The table below lists the minimum direct gap and energy above the bulk of 8 sheets that contain hafnium, calculated with PBE+D3(BJ) in GPAW 26.7.0.

| crystal | form | minimum direct gap (eV) | energy above the bulk (J/m²) |
|---|---|---|---|
| Hf4Se5S3 | 2 layers | 0.556 | 0.45 |
| Hf4PtSe2S8 | 2 layers | 0.781 | 0.44 |
| ZrHfS4 | 4 layers | 0.975 | 0.42 |
| Zr3HfSe8 | 2 layers | 0.818 | 0.41 |
| ZrHf2SeS5 | single layer | 0.996 | 0.40 |
| Hf2SnSe3S3 | 2 layers | 0.858 | 0.38 |
| HfO2 | 3 layers | 4.899 | 0.36 |
| HfSn3S8 | single layer | 1.313 | 0.33 |

On the whole, the energy above the bulk tends to be lower where the minimum direct gap is larger. Compare ZrHfS4 and Zr3HfSe8: the minimum direct gap is larger for ZrHfS4 (0.975 eV, against 0.818 eV), but the energy above the bulk is higher (0.42 J/m², against 0.41 J/m²).

The 5 crystals that contain selenium have a mean minimum direct gap of 0.802 eV, the others one of 2.396 eV. HfO2 has the largest minimum direct gap in the table, 4.899 eV, and Hf4Se5S3 the smallest, 0.556 eV.